**Calculated net spin moments per atom of crystals that contain oxygen**

We calculated the net spin moments per atom of 17 crystals that contain oxygen. The method was PBEsol, and the program was GPAW 26.7.0. The results are in the table. A prior relaxation with r2SCAN supplied the crystal structures. The mean atomic mass came from the formula alone, not from the calculations.

| crystal | net moment per atom (μB) | mean atomic mass (u) |
|---|---|---|
| Li7Mn4RhO12 (C2) | 0.582 | 23.5 |
| HfTaRu2O8 (C2/m) | 0.050 | 57.5 |
| FeO (rock salt) | 2.000 | 35.9 |
| AlFeBi2O6 (R3) | 0.500 | 59.7 |
| CoWPb2O6 (Fm-3m) | 0.300 | 75.3 |
| FeBO3 (R-3c) | 0.000 | 22.9 |
| CoSnO3 (R-3) | 0.000 | 45.1 |
| Li7Mn4IrO12 (C2) | 0.582 | 27.2 |
| AlRuBi2O6 (R-3) | 0.098 | 64.2 |
| Be3CoO4 (I-42m) | 0.375 | 18.7 |
| HfTiNbMoO8 (P2) | 0.233 | 45.3 |
| ScFeAu2O4 (C2/m) | 0.000 | 69.8 |
| MnCO3 (R-3c) | 0.000 | 23.0 |
| TiTaNbVO8 (Pm) | 0.221 | 41.7 |
| TiTaV2O8 (Pm) | 0.250 | 38.2 |
| Sr2CuTeO6 (I4/m) | 0.100 | 46.2 |
| MnH4Br2O2 (C2/m) | 0.556 | 27.9 |

Knowing the net spin moment per atom did not help to predict the mean atomic mass here. The two were not clearly related.

A calculation of this kind says nothing on whether a crystal can be made. Some of these are known only on paper.